Calculated values of densities of states at the Fermi level across crystals that contain tungsten

We compute the densities of states at the Fermi level of 6 crystals that contain tungsten with PW91, using FLEUR MaX-R8.1, and collect the results in the table below. A preceding relaxation with PBE provides the crystal structures used here. We obtain the mean atomic mass from the chemical formula, not from the calculations.

\begin{tabular}{lrr}
\hline
crystal & mean atomic mass (u) & DOS at the Fermi level (states/eV per atom) \\
\hline
AlRu3W3Si2 (P-62m) & 104 & 0.7 \\
NbW (Cmmm) & 138 & 0.6 \\
WN (WC type) & 99 & 0.5 \\
NbW2C3 (P-3m1) & 83 & 0.4 \\
WMoO4 (Cmmm) & 57 & 0.3 \\
HfWN2 (P-3m1) & 98 & 0.2 \\
\hline
\end{tabular}

The density of states at the Fermi level ranges from 0.2 states/eV per atom for HfWN2 to 0.7 states/eV per atom for AlRu3W3Si2. The density of states at the Fermi level and the mean atomic mass follow a common trend: where the density of states at the Fermi level is higher, the mean atomic mass is usually higher too. The trend does not hold for AlRu3W3Si2 and NbW. Although the density of states at the Fermi level of AlRu3W3Si2 is higher (0.7 states/eV per atom against 0.6 states/eV per atom), its mean atomic mass is lower (104 u against 138 u).